The following 19 molybdenum-doped crystals that contain carbon were calculated with r2SCAN in VASP, and the table reports their distance to the site's neighbours, density of states near the Fermi level, substitution energy and change in volume per atom.

| crystal | crystal structure | defect | mean distance to neighbours (Å) | DOS within 0.4 eV of the Fermi level (states/eV per atom) | substitution energy (eV) | change in volume (%) |
|---|---|---|---|---|---|---|
| Zr2Al4C5 | R-3m | Mo-doped, cell of 33 atoms | 2.31 | 0.18 | 2.4 | −1.5 |
| HfTa2C3 | I4/mmm | Mo-doped, cell of 30 atoms | 2.25 | 0.29 | 2.4 | −1.1 |
| ZrHfCN | P3m1 | Mo-doped, cell of 36 atoms | 2.26 | 0.29 | 2.3 | −1.0 |
| Zr2Hf2C3N | R-3m | Mo-doped, cell of 32 atoms | 2.29 | 0.23 | 3.3 | −0.9 |
| Hf2NbCN2 | P3m1 | Mo-doped, cell of 24 atoms | 2.29 | 0.26 | 3.1 | −0.7 |
| Zr2NbC2N | P-3m1 | Mo-doped, cell of 24 atoms | 2.27 | 0.24 | 1.4 | −0.7 |
| Hf2Ta2CN3 | P-6m2 | Mo-doped, cell of 32 atoms | 2.30 | 0.29 | 2.7 | −0.7 |
| HfNbC2 | R-3m | Mo-doped, cell of 28 atoms | 2.25 | 0.30 | 1.5 | −0.6 |
| TaC | NiAs type | Mo-doped, cell of 36 atoms | 2.28 | 0.37 | 1.0 | −0.5 |
| Hf2Ta3NbC6 | P2/m | Mo-doped, cell of 24 atoms | 2.27 | 0.30 | 1.8 | −0.5 |
| Nb2PC | P6_3/mmc | Mo-doped, cell of 32 atoms | 2.19 | 0.35 | 1.4 | −0.5 |
| TiC | rock salt | Mo-doped, cell of 32 atoms | 2.16 | 0.20 | 1.4 | −0.1 |
| TiNbC2 | R-3m | Mo-doped, cell of 28 atoms | 2.20 | 0.32 | 2.2 | 0.0 |
| HfTi3C2N2 | P4/mmm | Mo-doped, cell of 32 atoms | 2.23 | 0.31 | 2.4 | 0.0 |
| HfTi2CN2 | P-3m1 | Mo-doped, cell of 24 atoms | 2.23 | 0.29 | 2.4 | 0.3 |
| TaVC | P-3m1 | Mo-doped, cell of 24 atoms | 2.11 | 0.40 | 0.4 | 0.8 |
| V2AlC | P6_3/mmc | Mo-doped, cell of 32 atoms | 2.09 | 0.53 | 0.7 | 0.9 |
| Nb2VCN2 | P-6m2 | Mo-doped, cell of 24 atoms | 2.14 | 0.31 | 0.6 | 1.0 |
| Cr23C6 | Fm-3m | Mo-doped, cell of 29 atoms | 2.16 | 0.78 | 0.5 | 1.8 |

The distances to the site's neighbours and changes in volume per atom broadly run against each other: where the distance to the site's neighbours is larger, the change in volume per atom is mostly smaller. A case that does not fit is the comparison of Mo-doped TaC (distance to the site's neighbours 2.28 Å, change in volume per atom −0.5 %) with Mo-doped HfTa2C3 (distance to the site's neighbours 2.25 Å, change in volume per atom −1.1 %), where the larger distance to the site's neighbours is accompanied by a larger change in volume per atom. The change in volume per atom is largest for Mo-doped Cr23C6 and smallest for Mo-doped Zr2Al4C5, with values of 1.8 % and −1.5 % respectively.

The defects are neutral, and their energies refer to atoms exchanged with the pure elements.